Calculated density of states near the Fermi level, work function and surface energy for films that contain iridium

What follows is a table of density of states near the Fermi level, work function and surface energy for 18 films that contain iridium, computed with PBE in CP2K 2026.2.

```
crystal         crystal structure   film  DOS within 0.2 eV of the Fermi level (states/eV per atom)  work function (eV)  surface energy (J/m²)
IrMoO5(010)                  Amm2  7.9 Å                                                       0.33                5.34                   0.59
LaIr2As2(110)              P4/nmm  6.5 Å                                                       0.58                3.92                   1.04
TiIrSi2(100)               P2_1/m  9.2 Å                                                       0.69                4.12                   1.07
PdIrGe(100)                P4/nmm  7.8 Å                                                       0.73                4.83                   1.40
NiIrGe(001)                P4/nmm  6.1 Å                                                       1.26                4.83                   1.44
Al3NiCuIr(110)               P4mm  4.2 Å                                                       0.50                4.79                   1.55
NiIrGe2(100)               Pmn2_1  5.4 Å                                                       0.51                4.72                   1.55
HfIrSi2(100)               Pmn2_1  4.0 Å                                                       0.61                4.64                   1.57
PtIrSiGe(010)              P2_1/m  7.3 Å                                                       0.48                4.82                   1.65
Al3NiRhIr(110)               P4mm  6.3 Å                                                       0.45                4.89                   1.77
Ir2P(111)            antifluorite  6.5 Å                                                       0.52                4.96                   1.89
PtIrSi2(010)               P2_1/m  7.2 Å                                                       0.43                4.88                   1.90
NbIrGe(001)                  Pnma  3.7 Å                                                       0.79                4.26                   1.92
IrO2(100)                  rutile  9.1 Å                                                       0.81                6.13                   1.99
Pd2Ir(010)                   Cmmm  5.8 Å                                                       1.87                5.26                   2.40
Rh2Ir(11-20)            CdI2 type  6.8 Å                                                       1.70                4.39                   2.62
TaIrSi(010)                  Pnma  7.6 Å                                                       0.67                4.96                   2.90
IrRu(11-20)               WC type  9.6 Å                                                       1.44                4.71                   3.30
```

The work function is largest for IrO2(100) (6.13 eV) and smallest for LaIr2As2(110) (3.92 eV). In this table the work function and the surface energy show no clear relation to each other. The work function is almost identical for Al3NiRhIr(110) and TaIrSi(010), at 4.89 eV and 4.96 eV. Their surface energy is not: 1.77 J/m² for Al3NiRhIr(110) and 2.90 J/m² for TaIrSi(010).